Work function and density of states near the Fermi level for films that contain nickel

Listed here are 16 films that contain nickel with their work function and density of states near the Fermi level. I obtained every value from optB86b-vdW calculations run in VASP. The crystal structures were relaxed beforehand with PBEsol.

<table>
<tr><th>crystal</th><th>crystal structure</th><th>film</th><th>work function (eV)</th><th>DOS within 0.2 eV of the Fermi level (states/eV per atom)</th></tr>
<tr><td>NiRuGe2(001)</td><td>P2_1</td><td>14.2 Å</td><td>4.658</td><td>0.537</td></tr>
<tr><td>Fe3Ni(111)</td><td>Cu3Au type</td><td>6.0 Å</td><td>5.126</td><td>1.154</td></tr>
<tr><td>AlNi(110)</td><td>CsCl type</td><td>4.0 Å</td><td>4.899</td><td>0.752</td></tr>
<tr><td>VNi2(010)</td><td>Immm</td><td>8.8 Å</td><td>4.714</td><td>1.270</td></tr>
<tr><td>ZrNiSi2(100)</td><td>Pmn2_1</td><td>5.8 Å</td><td>4.294</td><td>0.649</td></tr>
<tr><td>NiPdGe2(010)</td><td>Pmn2_1</td><td>11.2 Å</td><td>4.738</td><td>0.439</td></tr>
<tr><td>Ni2SiGe(010)</td><td>Pmc2_1</td><td>11.3 Å</td><td>4.553</td><td>0.517</td></tr>
<tr><td>CoNi2PtSi4(100)</td><td>P2_1/m</td><td>7.7 Å</td><td>5.216</td><td>0.452</td></tr>
<tr><td>NiPtGe2(100)</td><td>Pmn2_1</td><td>7.2 Å</td><td>4.846</td><td>0.472</td></tr>
<tr><td>NiRhAs(100)</td><td>P4/nmm</td><td>12.4 Å</td><td>5.044</td><td>0.445</td></tr>
<tr><td>Al3NiCu2(10-10)</td><td>P-3m1</td><td>7.1 Å</td><td>4.443</td><td>0.360</td></tr>
<tr><td>Ti3Ni2(11-20)</td><td>–</td><td>7 Å, Ni at the surface</td><td>4.660</td><td>1.009</td></tr>
<tr><td>NiSi2P3(010)</td><td>Imm2</td><td>11.1 Å</td><td>5.672</td><td>0.434</td></tr>
<tr><td>NiSi(001)</td><td>–</td><td>11 Å, Ni at the surface</td><td>4.584</td><td>0.378</td></tr>
<tr><td>NiCu4Au2(001)</td><td>–</td><td>8 Å, Au at the surface</td><td>5.218</td><td>0.387</td></tr>
<tr><td>Ni3PtSi4(001)</td><td>–</td><td>11 Å, Pt at the surface</td><td>4.765</td><td>0.326</td></tr>
</table>

Of all entries, VNi2(010) shows the highest density of states near the Fermi level (1.270 states/eV per atom) and Ni3PtSi4(001) the lowest (0.326 states/eV per atom). The density of states near the Fermi level and the work function do not follow each other in any clear way here.